Point defects in crystals that contain oxygen: maximum atomic spin moment and gap between filled and empty levels

This table gathers calculated maximum atomic spin moment and gap between filled and empty levels for 9 point defects in crystals that contain oxygen. The calculations were done in VASP 6.6.1 with r2SCAN.

\begin{tabular}{lrrrr}
\hline
crystal & crystal structure & defect & max. spin moment of an atom (μB) & gap between filled and empty levels (eV) \\
\hline
Li2CrO4 & Cmcm & 25\% V & 0.27 & 0.00 \\
WO3 & P4/nmm & Si-doped, cell of 32 atoms & 1.00 & 0.00 \\
LiLa2FeO6 & R-3 & Sr-doped, cell of 40 atoms & 2.50 & 0.00 \\
CaSb2O6 & P-31m & Ge-doped, cell of 72 atoms & 0.12 & 0.00 \\
AlCuO2 & R-3m & Cd-doped, cell of 28 atoms & 0.14 & 0.00 \\
Mg2Zn3O5 & R-3m & Ag-doped, cell of 40 atoms & 0.36 & 0.00 \\
HfO2 & P2\_1/c & Cd-doped, cell of 24 atoms & 0.42 & 0.02 \\
ZrO2 & Pca2\_1 & 12.5\% Cd & 0.40 & 0.25 \\
SnO2 & rutile & 6.25\% P & 0.41 & 0.74 \\
\hline
\end{tabular}

Sr-doped LiLa2FeO6 has the largest maximum atomic spin moment here, 2.50 μB, while Ge-doped CaSb2O6 has the smallest maximum atomic spin moment, 0.12 μB. Knowing the maximum atomic spin moment of a crystal here tells us little about its gap between filled and empty levels.